The table lists the calculated band gaps of 6 crystals that contain silicon, obtained with PBEsol+SOC in GPAW. The calculations use structures relaxed earlier with PBE. The column for mean atomic mass reflects the formula alone, not the calculations.

```
crystal,band gap (eV),mean atomic mass (u)
VWSi2 (Pmm2),0.00,72.74
HfSiC2 (P3m1),0.98,57.65
NiSi (Pnma),0.00,43.39
ZrSiC2 (P3m1),1.03,35.83
Si5Ge (P3m1),0.42,35.51
TiSiC2 (P3m1),1.06,24.99
```

A higher mean atomic mass tends to go with a smaller band gap. HfSiC2 departs from this: its mean atomic mass is higher than that of NiSi (57.65 u against 43.39 u), yet its band gap is larger (0.98 eV against 0.00 eV).

The mean atomic mass of ZrSiC2 (35.83 u) is close to that of Si5Ge (35.51 u), while the band gap is 1.03 eV and 0.42 eV respectively. Averaged over the 3 crystals that contain carbon, the band gap is 1.02 eV, compared with 0.14 eV for the rest. The series TiSiC2 1.06 eV, ZrSiC2 1.03 eV, HfSiC2 0.98 eV, differing by one element down a group, shows a band gap falling at every step.